## Table of bulk modulus, volume per atom and shear modulus: crystals of two elements

For 11 crystals of two elements, the bulk modulus, volume per atom and shear modulus were calculated with vdW-DF-C09 using SIESTA 5.4.2, and the table gives the results.

| crystal | structure | bulk modulus (GPa) | volume per atom (Å³) | shear modulus (GPa) |
|---|---|---|---|---|
| BN | wurtzite | 381.05 | 5.973 | 383.1 |
| RuO2 | Pa-3 | 317.95 | 9.397 | 162.4 |
| BN | P6_3/mmc | 163.59 | 8.573 | 105.5 |
| AgAu | P4/mmm | 141.51 | 17.057 | 35.1 |
| La2O3 | P-3m1 | 129.77 | 16.023 | 52.4 |
| ZnAg | CsCl type | 126.38 | 15.139 | 33.0 |
| Cd2Si | antifluorite | 66.22 | 21.803 | 18.1 |
| ZrS2 | CdI2 type | 44.46 | 21.739 | 31.6 |
| SnS2 | CdI2 type | 41.28 | 22.499 | 26.2 |
| Li3Sb | Fm-3m | 35.22 | 17.558 | 28.7 |
| Li2Se | antifluorite | 30.29 | 18.040 | 25.6 |

Of all entries, SnS2 reaches the largest volume per atom (22.499 Å³) and BN (wurtzite) the smallest (5.973 Å³). As the volume per atom increases, the shear modulus mostly decreases. RuO2 and BN (P6_3/mmc) run against this tendency: RuO2 has the larger volume per atom (9.397 Å³ against 8.573 Å³), yet its shear modulus is higher, 162.4 GPa against 105.5 GPa.